This table holds band gap and ionisation energy for 14 films that contain copper. The calculations used r2SCAN as implemented in the unnamed code. Before the calculations, the structures were relaxed with PBEsol.

```
crystal            crystal structure                    film  band gap (eV)  ionisation energy (eV)
Zn2CuGeO4(110)                     –  8 Å, Ge at the surface          1.036                    5.61
RbCuBr3(010)                    Pbcn                  18.3 Å          0.492                    5.35
MgZn2CuO4(110)                     –  8 Å, Mg at the surface          1.359                    4.86
Hf2CoCuGe2(11-20)                R3m                   4.1 Å          0.211                    4.05
AlIn2Cu3O6(010)                 C2/m                   4.7 Å          0.431                    4.17
Cu2O(111)                      Pn-3m                   9.8 Å          0.761                    4.83
Zn2CuPbO4(110)                     –  8 Å, Pb at the surface          0.370                    4.79
InCuSe2(11-20)                   R3m                   8.2 Å          0.533                    4.91
TiCdCu2S4(100)                 I-42m                   5.4 Å          1.500                    6.12
In2CuAgS4(100)                   I-4                  14.0 Å          1.109                    5.24
InCuO2(11-20)                    R3m                   3.4 Å          0.971                    5.14
CuBiTeO(100)                  P4/nmm                   8.0 Å          0.243                    3.86
GaCuSe2(110)                   I-42d                  17.7 Å          1.071                    5.20
CuBiS2(100)                     Pnma                  15.4 Å          0.355                    4.53
```

A higher ionisation energy tends to go with a larger band gap. The trend fails for RbCuBr3(010) and MgZn2CuO4(110). RbCuBr3(010) has the higher ionisation energy of the two, 5.35 eV against 4.86 eV. Still, its band gap is smaller, at 0.492 eV against 1.359 eV. Compare MgZn2CuO4(110) and Zn2CuPbO4(110). Their ionisation energy is almost the same, 4.86 eV and 4.79 eV, but the band gap differs: 1.359 eV against 0.370 eV.